We look at 14 crystals that contain sodium. Their mean nearest-neighbour distance and band gap were calculated with rSCAN. The code was GPAW 26.7.0. The mean atomic mass is not a calculated result. It follows from the formula.

```json
[
  {"crystal": "NaIn3", "structure": "Cu3Au type", "mean nearest-neighbour distance (Å)": 3.286, "mean atomic mass (u)": 91.9, "band gap (eV)": 0.000},
  {"crystal": "Na2O", "structure": "antifluorite", "mean nearest-neighbour distance (Å)": 2.383, "mean atomic mass (u)": 20.7, "band gap (eV)": 2.569},
  {"crystal": "NaTi2SbC", "structure": "P4/mmm", "mean nearest-neighbour distance (Å)": 2.322, "mean atomic mass (u)": 50.5, "band gap (eV)": 0.000},
  {"crystal": "Na2Se", "structure": "antifluorite", "mean nearest-neighbour distance (Å)": 2.942, "mean atomic mass (u)": 41.7, "band gap (eV)": 2.570},
  {"crystal": "KNa2Sb", "structure": "Heusler", "mean nearest-neighbour distance (Å)": 3.343, "mean atomic mass (u)": 51.7, "band gap (eV)": 1.339},
  {"crystal": "NaH", "structure": "rock salt", "mean nearest-neighbour distance (Å)": 2.397, "mean atomic mass (u)": 12.0, "band gap (eV)": 4.318},
  {"crystal": "NaTi2PC", "structure": "P4mm", "mean nearest-neighbour distance (Å)": 2.245, "mean atomic mass (u)": 32.3, "band gap (eV)": 0.000},
  {"crystal": "Na3Sb", "structure": "P6_3/mmc", "mean nearest-neighbour distance (Å)": 3.127, "mean atomic mass (u)": 47.7, "band gap (eV)": 0.841},
  {"crystal": "NaScF4", "structure": "R-3m", "mean nearest-neighbour distance (Å)": 2.119, "mean atomic mass (u)": 24.0, "band gap (eV)": 6.896},
  {"crystal": "Na2Te", "structure": "antifluorite", "mean nearest-neighbour distance (Å)": 3.160, "mean atomic mass (u)": 57.9, "band gap (eV)": 2.548},
  {"crystal": "NaF", "structure": "rock salt", "mean nearest-neighbour distance (Å)": 2.298, "mean atomic mass (u)": 21.0, "band gap (eV)": 7.210},
  {"crystal": "Na3SbS4", "structure": "I-43m", "mean nearest-neighbour distance (Å)": 2.565, "mean atomic mass (u)": 39.9, "band gap (eV)": 2.444},
  {"crystal": "NaMoS3", "structure": "cubic perovskite", "mean nearest-neighbour distance (Å)": 2.554, "mean atomic mass (u)": 43.0, "band gap (eV)": 0.000},
  {"crystal": "NaPb3", "structure": "Cu3Au type", "mean nearest-neighbour distance (Å)": 3.464, "mean atomic mass (u)": 161.1, "band gap (eV)": 0.000}
]
```

Sort the crystals by band gap. The mean atomic mass then mostly falls along the list. So a larger band gap tends to go with a lower mean atomic mass. Na2Te and NaTi2PC are one exception. The band gap of Na2Te is larger (2.548 eV against 0.000 eV). But its mean atomic mass is higher (57.9 u against 32.3 u).